Below are change in volume per atom and density of states near the Fermi level for 14 point defects in crystals that contain aluminium. All numbers come from PBEsol calculations run in Quantum ESPRESSO.

| crystal | crystal structure | defect | change in volume (%) | DOS within 0.4 eV of the Fermi level (states/eV per atom) |
|---|---|---|---|---|
| Al3Ga3PN5 | P3m1 | Pb-doped, cell of 36 atoms | 3.8 | 0.089 |
| HfAlN | Pmn2_1 | 25% C | 0.2 | 0.182 |
| Al3Pt2 | P-3m1 | Ga-doped, cell of 30 atoms | 0.1 | 0.190 |
| TaAl3 | I4/mmm | 6.67% Zn | -0.2 | 0.209 |
| AlGaAsN | P3m1 | 25% Ge | 1.0 | 0.217 |
| MnAl6 | Cmcm | Co-doped, cell of 28 atoms | -0.6 | 0.314 |
| Al5Ag2 | R-3m | 20% Cd | 4.2 | 0.336 |
| TiNbAlC | P-3m1 | 25% Zr | 2.1 | 0.351 |
| Al2Cu | antifluorite | Fe-doped, cell of 24 atoms | -0.3 | 0.368 |
| Ti4Al2CN | P-3m1 | 25% Ga | -0.5 | 0.415 |
| AlNi | CsCl type | Mo-doped, cell of 32 atoms | 1.1 | 0.555 |
| AlRu | R-3m | Sn-doped, −1.5% biaxial strain in the (111) plane, cell of 32 atoms | 0.9 | 0.689 |
| AlCo | P2_13 | 25% Si | -2.8 | 0.838 |
| Sc3Al | P6_3/mmc | 5.56% Y | 1.4 | 1.303 |

Of all entries, Sc3Al with 5.56% Y has the highest density of states near the Fermi level (1.303 states/eV per atom) and Pb-doped Al3Ga3PN5 the lowest (0.089 states/eV per atom). Within this set, the density of states near the Fermi level cannot be read off from the change in volume per atom. Splitting the table, the 4 crystals that contain nitrogen give a mean density of states near the Fermi level of 0.226 states/eV per atom, and the remaining ones 0.515 states/eV per atom.